**Calculated band gap, ionisation energy and electron affinity of films that contain lead**

This table covers 14 films that contain lead. For each one it gives the band gap, ionisation energy and electron affinity. We calculated these with LDA, using VASP. The crystal structures were relaxed with PBEsol before these calculations.

| crystal | crystal structure | film | band gap (eV) | ionisation energy (eV) | electron affinity (eV) |
|---|---|---|---|---|---|
| Pb5Te2Se3(100) | C2/m | 12.7 Å | 0.878 | 5.03 | 4.15 |
| PbClF(100) | P4/nmm | 10.2 Å | 3.316 | 6.59 | 3.27 |
| Pb3SeS2(010) | Immm | 9.0 Å | 0.719 | 4.65 | 3.93 |
| PbI2(001) | rutile | 9.5 Å | 2.075 | 6.19 | 4.11 |
| Pb5TeSe2S2(100) | I4mm | 8.6 Å | 0.691 | 4.72 | 4.03 |
| Pb2SeS(11-20) | P3m1 | 10.4 Å | 0.332 | 4.69 | 4.36 |
| PbSnS2(10-10) | R-3m | 5.9 Å | 0.439 | 4.73 | 4.29 |
| SnPb4Se5(110) | I4/mmm | 12.1 Å | 0.588 | 4.45 | 3.86 |
| GeSnPbC(11-20) | P3m1 | 4.0 Å | 0.415 | 4.67 | 4.26 |
| CaPbS2(11-20) | R-3m | 4.1 Å | 2.523 | 5.22 | 2.70 |
| PbF2(010) | Pnma | 7.7 Å | 4.263 | 6.92 | 2.65 |
| Pb5SeS4(010) | Immm | 5.9 Å | 1.304 | 4.55 | 3.25 |
| SiGe2Pb(11-20) | P3m1 | 10.4 Å | 0.209 | 4.82 | 4.61 |
| PbSO3(010) | P2_1/m | 10.6 Å | 3.020 | 6.45 | 3.43 |

The largest band gap belongs to PbF2(010), with 4.263 eV. The smallest band gap belongs to SiGe2Pb(11-20), with 0.209 eV. There is a trend in the table. Crystals with a larger electron affinity tend to have a smaller band gap. Compare Pb5Te2Se3(100) with SnPb4Se5(110). The electron affinity is larger for Pb5Te2Se3(100) (4.15 eV) than for SnPb4Se5(110) (3.86 eV). But the band gap of Pb5Te2Se3(100) (0.878 eV) is larger than that of SnPb4Se5(110) (0.588 eV).